Calculated minimum direct gaps of crystals of space group P-3m1

The 6 crystals of space group P-3m1 below are listed with their minimum direct gaps, computed by PBEsol+SOC in FLEUR. Before the calculations reported here, each structure was relaxed using PBEsol. The mean atomic mass is fixed by the formula and does not depend on the calculations.

\begin{tabular}{lrr}
\hline
crystal & mean atomic mass (u) & minimum direct gap (eV) \\
\hline
Al2GaN3 & 27.6 & 4.0 \\
Sc2GaN3 & 33.6 & 1.9 \\
CaZn2P2 & 46.6 & 1.0 \\
SrZn2P2 & 56.1 & 0.9 \\
GaIn2N3 & 56.9 & 0.6 \\
BaZn2P2 & 66.0 & 0.8 \\
\hline
\end{tabular}

Crystals with a higher mean atomic mass tend to have a smaller minimum direct gap. An exception is BaZn2P2: its mean atomic mass is higher than that of GaIn2N3 (66.0 u against 56.9 u), yet its minimum direct gap is larger (0.8 eV against 0.6 eV).

No crystal in the table exceeds Al2GaN3 in minimum direct gap (4.0 eV), and none falls below GaIn2N3 (0.6 eV). Values of minimum direct gap along a group: CaZn2P2 1.0 eV, SrZn2P2 0.9 eV, BaZn2P2 0.8 eV. Each step down the group reduces the minimum direct gap.